# Data set of bismuth-doped crystals with distance to the site's neighbours, substitution energy and change in volume per atom

This table lists 7 bismuth-doped crystals with their distance to the site's neighbours, substitution energy and change in volume per atom. All values were calculated with PBEsol in VASP.

| crystal | crystal structure | defect | mean distance to neighbours (Å) | substitution energy (eV) | change in volume (%) |
|---|---|---|---|---|---|
| Ge7Sn | P3m1 | Bi-doped, cell of 32 atoms | 2.716 | 0.823 | 1.0 |
| Si7Sn | Amm2 | Bi-doped, cell of 32 atoms | 2.628 | 0.910 | 0.3 |
| Si2GeSn | P-4m2 | Bi-doped, +2% biaxial strain in the (001) plane, cell of 32 atoms | 2.688 | 1.002 | 0.4 |
| Si2Ge | P-3m1 | Bi-doped, +1% biaxial strain in the (0001) plane, cell of 24 atoms | 2.660 | 1.453 | 1.0 |
| ZnS | P6_3mc | Bi-doped, cell of 32 atoms | 2.711 | 3.485 | 3.7 |
| TiZn2O4 | P4_322 | Bi-doped, cell of 28 atoms | 2.208 | 7.173 | 4.4 |
| CaMgSi2O6 | C2/c | Bi-doped, cell of 40 atoms | 2.401 | 7.647 | 6.7 |

Crystals with a higher substitution energy mostly have a larger change in volume per atom as well, though the rule does not hold for every pair. For Bi-doped Si2GeSn and Bi-doped Ge7Sn the tendency is reversed: substitution energy 1.002 eV against 0.823 eV, change in volume per atom 0.4 % against 1.0 %, so Bi-doped Si2GeSn has the higher substitution energy but the smaller change in volume per atom. The highest substitution energy in the table belongs to Bi-doped CaMgSi2O6, at 7.647 eV, and the lowest to Bi-doped Ge7Sn, at 0.823 eV.

All defects are taken as neutral. Their energies refer to exchange of atoms with the pure elements.